# Table of computed density of states near the Fermi level and volume per atom for crystals of space group Pmmm that contain nickel

Below we give the density of states near the Fermi level and volume per atom for 15 crystals of space group Pmmm that contain nickel, as calculated with r2SCAN in the unnamed plane-wave code. The mean atomic mass does not come from the calculations but follows directly from the formula. These results say nothing about whether all the crystals can be made, and several of them are so far only hypothetical.

| crystal | mean atomic mass (u) | DOS within 0.2 eV of the Fermi level (states/eV per atom) | volume per atom (Å³) |
|---|---|---|---|
| NiAuPd4Sn2 | 115 | 0.5 | 15.9 |
| MnInNiRh | 83 | 0.3 | 14.6 |
| NiPdW2 | 133 | 0.9 | 14.2 |
| InNiCuPd | 86 | 0.3 | 14.1 |
| NiIrW2 | 155 | 0.7 | 14.1 |
| Ta2CoNi | 120 | 0.9 | 13.9 |
| Al3Ni | 35 | 0.4 | 13.8 |
| CoNiW2 | 121 | 0.6 | 13.0 |
| MnFeNi3Pd3 | 76 | 0.5 | 12.9 |
| MnZnNiRh | 70 | 0.4 | 12.9 |
| CoNiMo2 | 77 | 0.7 | 12.8 |
| Zn2NiPd | 74 | 0.3 | 12.8 |
| TiAl2NiCu4 | 52 | 0.6 | 12.7 |
| Zn2NiCu | 63 | 0.4 | 12.0 |
| NiCu3 | 62 | 0.5 | 11.1 |

A larger volume per atom mostly goes with a higher mean atomic mass in this set. Compared with CoNiMo2, Al3Ni has a larger volume per atom (13.8 Å³ against 12.8 Å³), yet a lower mean atomic mass (35 u against 77 u), contrary to the trend. CoNiW2 and MnZnNiRh show that a similar volume per atom (13.0 Å³, 12.9 Å³) does not imply a similar mean atomic mass (121 u, 70 u).